### Formation energy and degree of spin polarisation near the Fermi level in crystals that contain lanthanum

The table below lists the formation energy and degree of spin polarisation near the Fermi level of 7 crystals that contain lanthanum, all of which I calculated with LDA in GPAW 26.7.0. These calculations say nothing about whether each crystal can be made. Some of them exist only on paper.

| crystal | formation energy (eV/atom) | degree of spin polarisation (%) |
|---|---|---|
| LaMn2BiSb (P3m1) | −0.016 | 7.0 |
| La2CoAuSb4 (P-4m2) | −0.689 | 43.2 |
| La2AlRuSe6 (P4/mmm) | −0.926 | 39.3 |
| La2ScRuO6 (Fm-3m) | −3.103 | 15.0 |
| La2AlFeO6 (P4/mmm) | −3.202 | 58.4 |
| La2ScFeO6 (P4/mmm) | −3.211 | 78.6 |
| LaScTiAlO6 (R3) | −3.489 | 97.5 |

On the whole, the formation energy is lower where the degree of spin polarisation near the Fermi level is higher. Compare La2CoAuSb4 and La2ScRuO6. Although the degree of spin polarisation near the Fermi level of La2CoAuSb4 (43.2 %) is higher than that of La2ScRuO6 (15.0 %), the formation energy of La2CoAuSb4 (−0.689 eV/atom) is higher than that of La2ScRuO6 (−3.103 eV/atom).